Using VASP, the volume per atom and density of 12 crystals of two elements were calculated with optB86b-vdW. The results are set out in the table below. The column for mean atomic mass is included for comparison. It is fixed by the formula rather than obtained from the calculations.

```
crystal               volume per atom (Å³)  density (g/cm³)  mean atomic mass (u)
GaS (P6_3/mmc)                        21.7             3.90                    51
TaF3 (ReO3 type)                      17.3             5.71                    59
SiSe2 (fluorite)                      21.5             4.79                    62
HfS2 (CdI2 type)                      22.0             6.10                    81
SbAs (R3m)                            26.1             6.26                    98
SnSe (Pnma)                           27.0             6.07                    99
FeI2 (CdI2 type)                      30.4             5.64                   103
HgS (zinc blende)                     26.3             7.34                   116
HgSe (zinc blende)                    29.9             7.75                   140
In2Au (antifluorite)                  24.4             9.69                   142
HfTe2 (CdI2 type)                     29.7             8.08                   145
Au2Pb (cubic Laves)                   21.6            15.42                   200
```

Crystals with a higher density mostly have a higher mean atomic mass as well. The tendency has exceptions. One is HfS2, which has a higher density than FeI2 (6.10 g/cm³ against 5.64 g/cm³) but a mean atomic mass of 81 u, lower than the 103 u of FeI2. Why is FeI2 less dense than HfS2 when its atoms are heavier? Its atoms take up more room, 30.4 Å³ per atom compared with 22.0 Å³, and since density is mean atomic mass over volume per atom, that accounts for the difference. The density ranges from 3.90 g/cm³ for GaS to 15.42 g/cm³ for Au2Pb.